The densities of states near the Fermi level in this table belong to 10 crystals that contain nitrogen and result from calculations with WC in Elk. You start from structures that were already relaxed with PBE. Note the difference in origin: the calculations give the other values, while the formula gives the mean atomic mass.

| crystal | mean atomic mass (u) | DOS within 0.2 eV of the Fermi level (states/eV per atom) |
|---|---|---|
| MoN (WC type) | 55.0 | 0.56 |
| TaN (wurtzite) | 97.5 | 0.21 |
| CrN (WC type) | 33.0 | 0.70 |
| NbCrN (P4/nmm) | 53.0 | 0.38 |
| WN (WC type) | 98.9 | 0.52 |
| Ti2N (I4_1/amd) | 36.6 | 0.44 |
| CrN (rock salt) | 33.0 | 1.26 |
| ScN (rock salt) | 29.5 | 0.03 |
| GaBiN2 (R-3m) | 76.7 | 0.07 |
| GaIn2As2N (Imm2) | 77.2 | 0.11 |

- The density of states near the Fermi level ranges from 0.03 states/eV per atom for ScN up to 1.26 states/eV per atom for CrN (rock salt).
- The density of states near the Fermi level goes up and down with no clear dependence on the mean atomic mass.
- The series CrN (WC type) 0.70 states/eV per atom, MoN 0.56 states/eV per atom, WN 0.52 states/eV per atom replaces one element by the next one down its group. The density of states near the Fermi level drops at each step.
- Split the table into the 3 crystals that contain chromium and the rest. The mean density of states near the Fermi level is 0.78 states/eV per atom in the first group and 0.28 states/eV per atom in the second.